PET-OMat-S calculations in UPET 0.3.1 supplied the density and mean nearest-neighbour distance of the 11 crystals of space group C2/c in the following table. Mean atomic masses were obtained from the formulae rather than computed.

| crystal | mean atomic mass (u) | density (g/cm³) | mean nearest-neighbour distance (Å) |
|---|---|---|---|
| Al2SiO5 | 20.26 | 3.9 | 1.80 |
| Mg3Sc2N4 | 24.32 | 3.2 | 2.11 |
| CaFeSi2O6 | 24.81 | 3.5 | 1.75 |
| ZnP2O6 | 24.81 | 3.4 | 1.58 |
| V2O5 | 25.98 | 4.0 | 1.74 |
| Cr2F5 | 28.43 | 3.4 | 1.95 |
| Nb2O5 | 37.97 | 5.0 | 1.89 |
| Ta2O5 | 63.13 | 8.5 | 1.91 |
| HfNb3N4 | 64.15 | 9.6 | 2.22 |
| In2Co | 96.19 | 8.6 | 2.70 |
| In2PtBi2 | 168.54 | 10.6 | 2.86 |

In2PtBi2 shows the highest density in the table (10.6 g/cm³), Mg3Sc2N4 the lowest (3.2 g/cm³). On the whole, the density is higher where the mean atomic mass is higher.

An exception is ZnP2O6: its mean atomic mass is higher than that of Al2SiO5 (24.81 u against 20.26 u), yet its density is lower (3.4 g/cm³ against 3.9 g/cm³). Although its atoms are heavier, ZnP2O6 is the less dense of the two because they take up more room, with a volume per atom of 12.0 Å³ against 8.7 Å³ for Al2SiO5. Each step down the group gives a higher value of density: V2O5 4.0 g/cm³, Nb2O5 5.0 g/cm³, Ta2O5 8.5 g/cm³.